I ran EAM calculations in LAMMPS 22 Jul 2025 on 17 crystals of space group R-3m to get their mean nearest-neighbour distance, elastic constant C44 and Poisson's ratio. The table gives the results.

```
crystal   mean nearest-neighbour distance (Å)  C44 (GPa)  Poisson's ratio
Ta7Cu6                                  2.596      13.25           0.3953
ZrTa                                    3.073      21.80           0.3953
Ag2Au5                                  2.868      25.85           0.4018
Ag4Au                                   2.874      26.39           0.3691
CuAg                                    2.743      31.66           0.3637
Fe4Co3                                  2.523      35.24           0.3724
Ni3Ag2                                  2.574      35.45           0.3555
Fe2NiPt                                 2.521      39.42           0.3767
Al3Co                                   2.537      41.15           0.3095
Al5Ni2                                  2.537      51.70           0.3142
FeNi2Pt2                                2.542      53.13           0.3573
Co3Pd                                   2.524      53.85           0.3488
FeCoNi2                                 2.504      54.09           0.3265
AlNi                                    2.506      57.98           0.3215
Fe4Ni                                   2.468      58.39           0.3167
Ni5Cu3                                  2.511      68.76           0.2883
Fe2Ni5                                  2.454      76.42           0.3186
```

There is a tendency for the elastic constant C44 to be lower in crystals whose Poisson's ratio is higher, but it does not hold for every pair. Compare FeCoNi2 with Al3Co: the first has the higher Poisson's ratio (0.3265 against 0.3095) and still the higher elastic constant C44 (54.09 GPa against 41.15 GPa). Another case that does not fit is Fe2NiPt compared with CuAg. The Poisson's ratio of Fe2NiPt is higher (0.3767 for Fe2NiPt, 0.3637 for CuAg), while its elastic constant C44 is higher (39.42 GPa for Fe2NiPt, 31.66 GPa for CuAg). I get a mean Poisson's ratio of 0.3151 for the 3 crystals that contain aluminium and 0.3561 for the remaining ones.